**Calculated density and mean nearest-neighbour distance for elemental crystals**

This log entry collects the density and mean nearest-neighbour distance of 18 elemental crystals, calculated at the MS2 level in GPAW.

\begin{tabular}{lrr}
\hline
crystal & density (g/cm³) & mean nearest-neighbour distance (Å) \\
\hline
Pt (fcc) & 21.7 & 2.7641 \\
Au (fcc) & 19.1 & 2.8951 \\
Ru (fcc) & 12.5 & 2.6671 \\
Ag (hcp) & 10.7 & 2.8593 \\
Mo (fcc) & 10.2 & 2.8098 \\
Sn (bcc) & 7.7 & 3.2199 \\
Sn (Pm-3m) & 7.1 & 3.0245 \\
Ge (Pm-3m) & 6.4 & 2.6608 \\
Sn (diamond) & 5.7 & 2.8224 \\
Ge (diamond) & 5.3 & 2.4571 \\
Ti (P6/mmm) & 4.7 & 2.6968 \\
Ti (hcp) & 4.6 & 2.8685 \\
Ti (fcc) & 4.6 & 2.8996 \\
C (diamond) & 3.6 & 1.5376 \\
Al (fcc) & 2.8 & 2.8421 \\
Si (diamond) & 2.3 & 2.3543 \\
Si (P6\_3/mmc) & 2.3 & 2.3501 \\
Ca (fcc) & 1.6 & 3.9081 \\
\hline
\end{tabular}

At the top of the range sits Ca, with a mean nearest-neighbour distance of 3.9081 Å. C is at the bottom with 1.5376 Å. No clear relation between density and mean nearest-neighbour distance shows up in this table.